Calculations with LDA in VASP give the distance to the site's neighbours and gap between filled and empty levels of the 9 point defects in crystals that contain oxygen shown in the table.

| crystal | crystal structure | defect | mean distance to neighbours (Å) | gap between filled and empty levels (eV) |
|---|---|---|---|---|
| Ba2ScNbO6 | Fm-3m | K-doped, cell of 30 atoms | 2.9037 | 0.000 |
| KScO2 | R-3m | Rb-doped, cell of 28 atoms | 2.6895 | 3.468 |
| Mg2SiGeO6 | R3 | Sn-doped, cell of 40 atoms | 2.3226 | 2.031 |
| CsAlO2 | Fd-3m | Cl-doped, cell of 32 atoms | 2.3100 | 0.000 |
| SnO2 | P4_2/mnm | Bi-doped, +3% biaxial strain in the (001) plane, cell of 24 atoms | 2.1843 | 0.000 |
| Al2O3 | R-3c | Ga-doped, cell of 40 atoms | 1.9654 | 5.966 |
| SiO2 | P3_221 | Sb-doped, cell of 27 atoms | 1.9629 | 0.307 |
| BaTiO3 | cubic perovskite | Ni-doped, cell of 40 atoms | 1.9264 | 0.145 |
| MgZn5O6 | R3 | Al-doped, cell of 48 atoms | 1.7875 | 0.000 |

The table shows no clear relation between distance to the site's neighbours and gap between filled and empty levels. The distance to the site's neighbours of Ga-doped Al2O3 (1.9654 Å) is close to that of Sb-doped SiO2 (1.9629 Å), while the gap between filled and empty levels is 5.966 eV and 0.307 eV respectively.